## Table of volume per atom and band gap for crystals of space group R-3c

The table below lists the volume per atom and band gap of 8 crystals of space group R-3c, calculated with r2SCAN in the unnamed code. Unlike the other columns, the mean atomic mass requires no calculation, as it is fixed by the formula.

| crystal | volume per atom (Å³) | mean atomic mass (u) | band gap (eV) |
|---|---|---|---|
| LaAlO3 | 10.9 | 43 | 4.4 |
| Ca3N2 | 18.1 | 30 | 1.2 |
| LuAl7Au3 | 17.6 | 87 | 0.0 |
| Na2Br3 | 28.9 | 57 | 0.0 |
| Al5W | 15.1 | 53 | 0.0 |
| ScAlO3 | 9.4 | 24 | 4.5 |
| TiAl5 | 15.9 | 30 | 0.0 |
| YAlO3 | 10.1 | 33 | 5.7 |

The band gap and the volume per atom broadly move in opposite directions: crystals with a larger band gap mostly show a smaller volume per atom. For Ca3N2 and Al5W the pattern is reversed: Ca3N2 has the larger band gap (1.2 eV vs 0.0 eV) but the larger volume per atom (18.1 Å³ vs 15.1 Å³).

The mean volume per atom is 10.1 Å³ among the 3 crystals that contain oxygen and 19.1 Å³ among the rest. The volume per atom ranges from 9.4 Å³ for ScAlO3 to 28.9 Å³ for Na2Br3.